Calculations with PET-OMAD-S in UPET 0.3.1 provide the density and volume per atom of 9 crystals of space group I-4m2 that contain sulfur, which are set out in the table below. The mean atomic mass listed in the table is not a result of the calculations but follows directly from the chemical formula.

```
crystal     density (g/cm³)  volume per atom (Å³)  mean atomic mass (u)
Zn8Te4Se3S             5.47                  24.7                    81
Sc2GeTe2S2             4.71                  24.3                    69
Zn5Se3S2               4.95                  21.1                    63
SnPbSeS                6.95                  26.1                   109
YGeSbS4                4.29                  22.8                    59
Cd4SnSeS4              4.78                  27.0                    78
GaGeSbS4               4.61                  20.2                    56
ZnPb2SeS2              5.91                  29.2                   104
Cd4PbSeS4              5.27                  27.2                    86
```

As a rough tendency, rather than a strict rule, the mean atomic mass is higher for those crystals whose volume per atom is larger. Cd4PbSeS4 runs against this tendency: its volume per atom of 27.2 Å³ is larger than that of SnPbSeS (26.1 Å³), yet its mean atomic mass, 86 u, is lower than the 109 u found for SnPbSeS. Within this set, ZnPb2SeS2 has the largest volume per atom, at 29.2 Å³, whereas GaGeSbS4 has the smallest volume per atom, at 20.2 Å³. The mean volume per atom is 27.5 Å³ among the 3 crystals that contain lead and 23.4 Å³ among those that do not. It should be kept in mind that such calculations do not establish whether every one of these crystals can be synthesised, and some are known only as hypothetical structures.